## Crystals of four elements, with density, shear modulus and mean nearest-neighbour distance

Calculated density, shear modulus and mean nearest-neighbour distance are tabulated for 14 crystals of four elements. Calculations were done with PBE in VASP 6.6.1.

```
crystal     structure  density (g/cm³)  shear modulus (GPa)  mean nearest-neighbour distance (Å)
CsLiMoO4        F-43m              3.2                 12.0                               2.0490
RbAlGeO4         P6_3              3.6                 31.1                               1.9502
Cs2Rb2PCl        R-3m              2.9                  4.3                               3.4747
TaNb2AlW4      P4/mmm             14.0                 72.9                               2.7842
K2AlAgCl6       Fm-3m              2.7                  9.2                               2.6338
Mg2ZnCdO4          Pm              4.5                 36.7                               2.0185
Sr4H4BrCl3       I4mm              3.6                 20.7                               2.7110
MgZn2Hg3S6       P3m1              5.5                 19.3                               2.4533
HfAl2SnO6      P4/mmm              7.2                117.9                               1.9933
NaLi6BiO6        R-3m              4.1                 26.3                               2.0332
SrCaSn2O6      P4/mmm              5.6                 83.1                               2.2074
CaTiSeO2       P4/mmm              4.1                 62.9                               2.2583
Mg2ZnHgTe4        R3m              5.1                 14.1                               2.7767
NaLiLa2Se4     P4/mmm              4.7                 26.6                               2.9299
```

The highest shear modulus is found for HfAl2SnO6 (117.9 GPa), the lowest for Cs2Rb2PCl (4.3 GPa). Where the density is higher, the shear modulus is usually higher as well. Against this trend, the shear modulus of Mg2ZnHgTe4 (14.1 GPa) is lower than that of RbAlGeO4 (31.1 GPa), even though the density of Mg2ZnHgTe4 (5.1 g/cm³) is higher than that of RbAlGeO4 (3.6 g/cm³). With almost equal density, 5.5 g/cm³ for MgZn2Hg3S6 and 5.6 g/cm³ for SrCaSn2O6, the two still differ clearly in shear modulus (19.3 GPa and 83.1 GPa). A mean shear modulus of 11.4 GPa is found for the 3 crystals that contain chlorine, against 45.7 GPa for the rest. It is not shown by calculations of this kind that all these crystals can be made. Some have only been described on paper.